Poisson's ratio, bulk modulus and mean nearest-neighbour distance of crystals of space group R-3m

The table below holds calculated values of Poisson's ratio, bulk modulus and mean nearest-neighbour distance for 12 crystals of space group R-3m. All of them come from r2SCAN+D3(BJ) runs in VASP 6.6.1.

```
crystal   Poisson's ratio  bulk modulus (GPa)  mean nearest-neighbour distance (Å)
As3P                0.218                  45                                2.383
SrTl2O2             0.284                  39                                2.547
SnS2                0.239                  36                                2.568
BaTl2O2             0.322                  37                                2.631
SnSe2               0.251                  31                                2.712
CdSnAs2             0.316                  76                                2.810
Sb2Se3              0.242                  35                                2.829
Bi2Se2S             0.246                  34                                2.869
La2GeCl2            0.263                  27                                2.974
Sb2Te3              0.230                  30                                3.031
La2GeBr2            0.249                  25                                3.074
La2GeI2             0.250                  24                                3.167
```

BaTl2O2 has the highest Poisson's ratio in the table, 0.322, and As3P the lowest, 0.218. Sorting by the bulk modulus leaves the Poisson's ratio without any clear pattern.